### Density, volume per atom and shear modulus for a set of crystals of three elements

Calculations with PET-OMat-S in UPET 0.3.1 have given us the density, volume per atom and shear modulus of 10 crystals of three elements, which are set out in the table below.

| crystal | density (g/cm³) | volume per atom (Å³) | shear modulus (GPa) |
|---|---|---|---|
| Ag2PSe (R-3m) | 7.00 | 19.316 | 17.5 |
| TaW2Mo2 (C2/m) | 15.03 | 16.363 | 107.2 |
| CoNi2Pd2 (I4mm) | 10.15 | 12.727 | 75.0 |
| K3Co2Cl7 (I4/mmm) | 2.62 | 25.558 | 11.3 |
| SrLiAs (P-6m2) | 3.84 | 24.451 | 24.7 |
| Ga3InP4 (P-43m) | 4.19 | 22.211 | 41.6 |
| GaAlAs2 (Pmc2_1) | 4.32 | 23.672 | 39.4 |
| NbV3O8 (Cmmm) | 4.73 | 10.943 | 97.1 |
| AlOs2W (Heusler) | 16.73 | 14.674 | 62.3 |
| MnCrB8 (P2/m) | 4.42 | 7.265 | 231.4 |

As the shear modulus becomes higher, the volume per atom generally becomes smaller, though a few crystals may depart from this pattern. This tendency does not hold everywhere. TaW2Mo2 has a higher shear modulus than CoNi2Pd2 (107.2 GPa against 75.0 GPa), yet its volume per atom of 16.363 Å³ is larger than the 12.727 Å³ of CoNi2Pd2. Another pair that departs from the tendency is GaAlAs2 and Ag2PSe. Although the shear modulus of GaAlAs2 is higher, at 39.4 GPa compared with 17.5 GPa, its volume per atom is larger, with 23.672 Å³ against 19.316 Å³ for Ag2PSe. Among these crystals, MnCrB8 has the highest shear modulus, at 231.4 GPa, while K3Co2Cl7 has the lowest, at 11.3 GPa.